A table of crystals that contain oxygen with extinction coefficient at 193 nm, refractive index at 589 nm and onset of strong absorption

Here are 10 crystals that contain oxygen. We calculated their extinction coefficient at 193 nm, refractive index at 589 nm and onset of strong absorption with r2SCAN (shifted to the RS-DDH gap), using VASP 6.6.1.

| crystal | structure | extinction coefficient at 193 nm | refractive index at 589 nm | onset of absorption above 10 per μm (eV) |
|---|---|---|---|---|
| PbTiO3 | cubic perovskite | 1.8 | 2.8 | 3.653 |
| PbZrO3 | cubic perovskite | 1.6 | 2.5 | 4.131 |
| PbTiO3 | P4mm | 1.5 | 2.4 | 4.826 |
| SnPbO3 | cubic perovskite | 1.4 | 2.3 | 4.681 |
| KNbO3 | R3m | 1.4 | 2.1 | 5.129 |
| K2TaNbO6 | R3m | 1.4 | 2.2 | 4.702 |
| HfPbO3 | cubic perovskite | 1.3 | 2.4 | 4.242 |
| Ti2SnPbO6 | I4mm | 1.2 | 2.4 | 3.770 |
| KTaO3 | cubic perovskite | 1.1 | 2.2 | 4.509 |
| SrSnO3 | Imma | 0.3 | 1.9 | 5.003 |

Which crystal has the highest refractive index at 589 nm? That's PbTiO3 (cubic perovskite), at 2.8. The lowest belongs to SrSnO3, at 1.9. The onset of strong absorption and the refractive index at 589 nm mostly pull in opposite directions. The crystals with the higher onset of strong absorption tend to have the lower refractive index at 589 nm. The trend isn't perfect. Compare PbTiO3 (P4mm) with KTaO3. Onset of strong absorption: 4.826 eV and 4.509 eV. Refractive index at 589 nm: 2.4 and 2.2. So PbTiO3 (P4mm) has the higher onset of strong absorption, but its refractive index at 589 nm is higher. Split the table. The 6 crystals that contain lead have a mean refractive index at 589 nm of 2.5. The others have 2.1.